**Calculated substitution energy and change in volume per atom of point defects in crystals that contain sulfur**

Below are 12 point defects in crystals that contain sulfur. For each, substitution energy and change in volume per atom were calculated with r2SCAN+rVV10, using VASP.

| crystal | crystal structure | defect | substitution energy (eV) | change in volume (%) |
|---|---|---|---|---|
| SnSeS | P3m1 | Al-doped, cell of 24 atoms | -0.490 | -4.382 |
| HfSnS4 | P-3m1 | Fe-doped, cell of 24 atoms | 5.649 | -2.694 |
| SnS2 | CdI2 type | Ni-doped, cell of 27 atoms | 1.214 | -2.117 |
| Mo2Te3S | P3m1 | As-doped, cell of 24 atoms | 0.326 | -1.511 |
| TaWSe2S2 | P3m1 | Br-doped, cell of 24 atoms | 0.837 | -1.289 |
| ZrS2 | CdI2 type | Ag-doped, cell of 27 atoms | 7.410 | -1.262 |
| NbW2SnS8 | P-6m2 | P-doped, cell of 36 atoms | 2.225 | 0.178 |
| Ge3SnSe3S | Pm | Bi-doped, cell of 32 atoms | 0.597 | 0.902 |
| TaS2 | R3m | Br-doped, cell of 24 atoms | -0.198 | 1.970 |
| ZnPbS2 | R3m | Br-doped, cell of 28 atoms | 0.266 | 2.010 |
| GeSb2Te3S | R3m | Bi-doped, cell of 28 atoms | 0.204 | 2.248 |
| TiMoTe2S2 | P-6m2 | In-doped, cell of 24 atoms | 2.862 | 4.424 |

Here the change in volume per atom says little about the substitution energy. No clear trend is seen. The change in volume per atom is largest for In-doped TiMoTe2S2 (4.424 %) and smallest for Al-doped SnSeS (-4.382 %). Defect energies are given for neutral defects. Atoms are exchanged with the pure elements.